Crystals of space group P4/mmm that contain oxygen and their density of states near the Fermi level and degree of spin polarisation near the Fermi level

Listed here are 8 crystals of space group P4/mmm that contain oxygen with their density of states near the Fermi level and degree of spin polarisation near the Fermi level. All values were calculated with PBE in SIESTA.

| crystal | DOS within 0.2 eV of the Fermi level (states/eV per atom) | degree of spin polarisation (%) |
|---|---|---|
| CdCoO2 | 1.2 | 99.19 |
| Sr2MnCrO6 | 0.4 | 98.47 |
| CsYV2O6 | 0.4 | 90.97 |
| Sr2TiVO6 | 0.2 | 80.36 |
| Sr2Fe2O5 | 0.3 | 74.93 |
| LaVSO2 | 0.5 | 62.25 |
| SrZrFe2O6 | 0.5 | 61.61 |
| Fe2SnPbO6 | 0.4 | 5.83 |

No clear connection between degree of spin polarisation near the Fermi level and density of states near the Fermi level appears in these data. A mean degree of spin polarisation near the Fermi level of 47.46 % holds for the 3 crystals that contain iron, against 86.25 % for all others.